The table lists the energy above the bulk and minimum direct gap of 8 single layers. All values were calculated with PBE+D3(BJ) in VASP.

| crystal | energy above the bulk (J/m²) | minimum direct gap (eV) |
|---|---|---|
| Sb2As2Te3Se3 | 0.63 | 0.508 |
| Mo3TeSe4S | 0.54 | 1.529 |
| Re3Se4Cl | 0.44 | 1.315 |
| Hf4Se5S3 | 0.42 | 0.652 |
| ZrHfS6 | 0.41 | 1.129 |
| TiZnCl2O2 | 0.24 | 2.169 |
| PbI2 | 0.20 | 2.926 |
| BiSbBr6 | 0.18 | 2.677 |

- Of all entries, the minimum direct gap of PbI2 is largest (2.926 eV). That of Sb2As2Te3Se3 is smallest (0.508 eV).
- In most cases, a larger minimum direct gap goes with a lower energy above the bulk. Exceptions may occur.
- Mo3TeSe4S is an exception. Its minimum direct gap is larger than that of Hf4Se5S3 (1.529 eV against 0.652 eV). Yet its energy above the bulk, 0.54 J/m², is higher than that of Hf4Se5S3, 0.42 J/m².
- A mean minimum direct gap of 1.001 eV is obtained for the 4 crystals that contain selenium. The remaining crystals give 2.225 eV.